Listed below are 8 crystals that contain rubidium with their band gap and mean nearest-neighbour distance, as obtained from PBE calculations in VASP. The mean atomic mass derives from the composition alone and was not part of the calculations.

```
crystal            structure  band gap (eV)  mean nearest-neighbour distance (Å)  mean atomic mass (u)
RbLi2I3                 Immm           3.60                                 3.00                  80.0
RbCuSe          half-Heusler           0.00                                 3.08                  76.0
RbSb2S4                  P-1           1.35                                 2.54                  65.3
RbAgF3                I4/mcm           0.00                                 2.35                  50.1
Rb2CdSe2O6              R-3m           3.50                                 2.03                  48.8
RbNbO3      cubic perovskite           1.44                                 2.20                  45.3
RbKNb2O6                P4mm           1.64                                 2.09                  40.6
RbLiNb2O6                 R3           3.99                                 2.00                  37.4
```

- Across the table, the mean nearest-neighbour distance ranges from 2.00 Å for RbLiNb2O6 to 3.08 Å for RbCuSe.
- Crystals with a larger mean nearest-neighbour distance tend to have a higher mean atomic mass.
- Against the trend, RbCuSe, although its mean nearest-neighbour distance (3.08 Å) is larger than that of RbLi2I3 (3.00 Å), has a mean atomic mass of 76.0 u, which is lower than the 80.0 u of RbLi2I3.

Calculated with PBE, band gaps usually come out below the measured values.